The table below lists the mean nearest-neighbour distance and formation energy of 9 crystals of space group Pmmm. I calculate all values with PBEsol in VASP.

```
crystal     mean nearest-neighbour distance (Å)  formation energy (eV/atom)
HfNb2WO8                                  2.013                      −2.641
HfNb3O8                                   2.026                      −2.851
HfNb7N8                                   2.183                      −1.313
SiSn3O8                                   1.949                      −1.893
MgCd3O4                                   2.252                      −1.456
Al4CoNi2Rh                                2.480                      −0.748
TaIrO4                                    1.996                      −1.825
BaSrMn2O5                                 2.085                      −2.264
K6SiTe                                    3.353                      −0.184
```

Of all the crystals here, K6SiTe comes out with the highest formation energy (−0.184 eV/atom), while HfNb3O8 has the lowest (−2.851 eV/atom). I see a tendency for the formation energy to be higher in crystals whose mean nearest-neighbour distance is larger. Against this tendency, HfNb3O8 has a larger mean nearest-neighbour distance than SiSn3O8 (2.026 Å against 1.949 Å) and yet a lower formation energy (−2.851 eV/atom against −1.893 eV/atom).